# Computed maximum shift of a host atom and outward shift of the neighbours of manganese vacancies

This table holds maximum shift of a host atom and outward shift of the neighbours of 11 manganese vacancies. None of it is measured. I calculated everything with MACE-MPA-0 in MACE.

| crystal | crystal structure | defect | max. shift of a host atom (Å) | mean outward shift of neighbours (Å) |
|---|---|---|---|---|
| MnH2O2 | – | Mn vacancy, sheet, cell of 34 atoms | 1.114 | 0.2 |
| LiNbMnO4 | P4_322 | Mn vacancy, cell of 27 atoms | 0.555 | 0.1 |
| Li2MnN2 | P-3m1 | Mn vacancy, cell of 44 atoms | 0.390 | 0.2 |
| MnZnF4 | Cmmm | Mn vacancy, cell of 23 atoms | 0.301 | 0.2 |
| Mn2Al2GaGe | P4mm | Mn vacancy, cell of 23 atoms | 0.183 | 0.0 |
| TiMn2B6 | R-3m | Mn vacancy, cell of 35 atoms | 0.109 | 0.0 |
| MnS2 | Pa-3 | Mn vacancy, cell of 23 atoms | 0.074 | 0.1 |
| V2MnFe | P4/mmm | Mn vacancy, cell of 31 atoms | 0.069 | -0.1 |
| MnB2 | P6/mmm | Mn vacancy, cell of 23 atoms | 0.069 | -0.1 |
| MnNi3 | Cu3Au type | Mn vacancy, cell of 31 atoms | 0.037 | 0.0 |
| Mn3Si | Fm-3m | Mn vacancy (next to 8 Mn), cell of 31 atoms | 0.024 | 0.0 |

A larger outward shift of the neighbours tends to go with a larger maximum shift of a host atom, though not in every case. The Mn vacancy in Mn3Si and the Mn vacancy in V2MnFe go against this. The Mn vacancy in Mn3Si has the larger outward shift of the neighbours (0.0 Å against -0.1 Å), yet its maximum shift of a host atom is smaller: 0.024 Å against 0.069 Å. Of all entries, the Mn vacancy in MnH2O2 has the largest maximum shift of a host atom (1.114 Å) and the Mn vacancy in Mn3Si the smallest (0.024 Å).